### Mean nearest-neighbour distance and formation energy of crystals that contain zinc

For 12 crystals that contain zinc, this entry gives mean nearest-neighbour distance and formation energy as obtained from BEEF-vdW calculations in VASP. Unlike the other columns, the mean atomic mass requires no calculation beyond the formula.

| crystal | mean atomic mass (u) | mean nearest-neighbour distance (Å) | formation energy (eV/atom) |
|---|---|---|---|
| ZnCdC2N4 (P-3m1) | 32 | 1.5066 | 0.035 |
| TiZnO3 (R3c) | 32 | 1.9025 | -2.405 |
| ZnBeGe2N4 (I-4) | 34 | 1.8613 | -0.332 |
| ZnGeO3 (R3c) | 37 | 1.9232 | -1.497 |
| Zn3GaN4 (P-43m) | 40 | 1.9748 | 0.378 |
| ZnGa3N4 (P-43m) | 41 | 1.9785 | -0.150 |
| Zn6Se5S (C2/m) | 68 | 2.6306 | -0.420 |
| MgZnTeSe (Cc) | 74 | 2.5903 | -0.824 |
| ZnCu2GeTe4 (I-4) | 97 | 2.6317 | -0.191 |
| Zn2Cd2Te3Se (P3m1) | 102 | 2.7015 | -0.465 |
| Zr5ZnPb3 (P6_3/mcm) | 127 | 2.9074 | -0.274 |
| Zr10ZnCdPb6 (P-31m) | 130 | 2.9402 | -0.228 |

The formation energy gives little guide to the mean atomic mass here. The 4 crystals that contain nitrogen have a mean formation energy of -0.017 eV/atom. The others average -0.788 eV/atom.